# Calculated ionisation energy, minimum direct gap and electron affinity of films that contain phosphorus

For this exercise we take 15 films that contain phosphorus and tabulate their ionisation energy, minimum direct gap and electron affinity, values that were calculated with r2SCAN+D3(BJ) using GPAW 26.7.0. Before these calculations, the structures were relaxed with PBE, a different method.

| crystal | crystal structure | film | ionisation energy (eV) | minimum direct gap (eV) | electron affinity (eV) |
|---|---|---|---|---|---|
| Al3Ga2As3P2(100) | Imm2 | 8.0 Å | 5.647 | 1.5 | 4.1 |
| Al3AsP2(100) | Pmn2_1 | 7.9 Å | 5.922 | 1.9 | 4.3 |
| Na2InCuP2(001) | – | 7 Å, Na at the surface | 2.252 | 0.5 | 1.8 |
| Al5Ga5As6P4(11-20) | – | 10 Å, P at the surface | 5.545 | 1.4 | 4.4 |
| Ga3Sb2P(100) | I-4m2 | 4.2 Å | 4.950 | 0.8 | 4.1 |
| AlGaTlP3(010) | Imm2 | 8.0 Å | 5.406 | 1.4 | 4.0 |
| AlB2AsP2(11-20) | P3m1 | 3.5 Å | 5.861 | 1.8 | 4.1 |
| ZnGeP2(110) | I-42d | 7.8 Å | 5.563 | 1.3 | 4.7 |
| Al2GaP3(100) | I-4m2 | 7.8 Å | 5.926 | 2.1 | 4.2 |
| Ga4SbAsP2(11-20) | – | 8 Å, As at the surface | 5.406 | 1.6 | 3.9 |
| Ga4BiSbP2(11-20) | – | 8 Å, Bi at the surface | 4.863 | 1.4 | 3.7 |
| B6P(0001) | R-3m | 7.9 Å | 5.735 | 1.5 | 4.3 |
| Al2GaP2N(100) | I-4m2 | 7.3 Å | 5.200 | 1.3 | 3.9 |
| GaInAsP(11-20) | P3m1 | 8.3 Å | 5.525 | 1.7 | 3.8 |
| Li2InCuP2(001) | – | 7 Å, Li at the surface | 3.521 | 1.0 | 2.6 |

There is a general tendency for the ionisation energy to be higher in crystals whose minimum direct gap is larger, even if not every pair follows it. One exception is Ga4SbAsP2(11-20) compared with ZnGeP2(110). Its minimum direct gap of 1.6 eV exceeds the 1.3 eV of ZnGeP2(110), while its ionisation energy of 5.406 eV is lower than the 5.563 eV of ZnGeP2(110). Among the crystals, 3 contain indium. Their mean minimum direct gap is 1.1 eV, against 1.5 eV for the others.